In this exercise we examine 15 crystals of three elements. The table reports their effective electron mass, formation energy and minimum direct gap, each calculated with PBEsol as implemented in VASP 6.6.1.

| crystal | structure | electron mass (mₑ) | formation energy (eV/atom) | minimum direct gap (eV) |
|---|---|---|---|---|
| Ag2WO4 | spinel | 0.58 | -1.214 | 1.45 |
| Au4PF | P-43m | 0.14 | 0.049 | 0.40 |
| Ge2Bi2S5 | Cm | 0.20 | -0.295 | 0.52 |
| GeSeS | I2_12_12_1 | 0.51 | -0.276 | 1.75 |
| Mg4TeO7 | F-43m | 0.29 | -2.098 | 0.71 |
| CsCu2Cl3 | Cmcm | 0.40 | -1.002 | 1.94 |
| GeSnN2 | Ima2 | 0.26 | -0.048 | 1.44 |
| Li4SnO4 | I4/m | 0.57 | -1.787 | 1.71 |
| Ag3Br2Cl | P-6m2 | 0.18 | -0.366 | 0.68 |
| GaInN2 | P-3m1 | 0.08 | -0.056 | 0.75 |
| LiClO4 | P4_2/nmc | 0.72 | -0.616 | 5.51 |
| Cd2HgF6 | Immm | 0.35 | -1.919 | 1.85 |
| TiSi2C3 | Cmc2_1 | 0.53 | -0.152 | 1.00 |
| Hf2ZnO5 | Cmcm | 0.48 | -3.049 | 3.99 |
| KNO3 | R3m | 2.62 | -1.121 | 2.97 |

The effective electron mass is largest for KNO3, which reaches 2.62 mₑ, and smallest for GaInN2, which has 0.08 mₑ. A larger effective electron mass is generally accompanied by a larger minimum direct gap in this table. The tendency does not hold in every case. Compare Ag2WO4 and CsCu2Cl3: the former has the larger effective electron mass (0.58 mₑ against 0.40 mₑ), but its minimum direct gap is smaller (1.45 eV against 1.94 eV). Consider, too, TiSi2C3 and Cd2HgF6. Here TiSi2C3 has the larger effective electron mass, 0.53 mₑ against 0.35 mₑ, while its minimum direct gap of 1.00 eV is smaller than that of Cd2HgF6 (1.85 eV). Grouping the table, we obtain a mean effective electron mass of 0.88 mₑ for the 6 crystals that contain oxygen and of 0.29 mₑ for all others.